Point defects in crystals that contain germanium compared by maximum atomic spin moment and maximum gap near the Fermi level

The rows hold 7 point defects in crystals that contain germanium. Their maximum atomic spin moment and maximum gap near the Fermi level are calculated values, obtained with optB86b-vdW in VASP. Before these calculations, each structure was relaxed with PBEsol.

```
crystal     crystal structure                                               defect  max. spin moment of an atom (μB)  max. gap near the Fermi level (eV)
Si3Ge3N8                   R3  N vacancy (next to 1 Ge and 2 Si), cell of 27 atoms                             0.192                                1.06
SiGe5N8                   I-4           Ge vacancy (site 1 of 2), cell of 27 atoms                             0.484                                1.35
GeSnO4                   Cmmm                         Ge vacancy, cell of 23 atoms                             0.473                                1.54
Si3GeO8                  Immm                           Bi-doped, cell of 48 atoms                             0.224                                1.95
Si5GeN8                  R-3m           Si vacancy (4-fold site), cell of 27 atoms                             0.001                                2.19
Al2Ga2GeO8                 Cm           Ga vacancy (4-fold site), cell of 25 atoms                             0.568                                2.93
Mg4SiGeO8                 I-4                         Mg vacancy, cell of 27 atoms                             0.299                                3.83
```

The Mg vacancy in Mg4SiGeO8 has the largest maximum gap near the Fermi level in the table, 3.83 eV. The N vacancy in Si3Ge3N8 has the smallest maximum gap near the Fermi level, 1.06 eV. No clear link between maximum gap near the Fermi level and maximum atomic spin moment appears here. Split the table. The 4 crystals that contain oxygen average 2.56 eV in maximum gap near the Fermi level, the remaining ones 1.53 eV.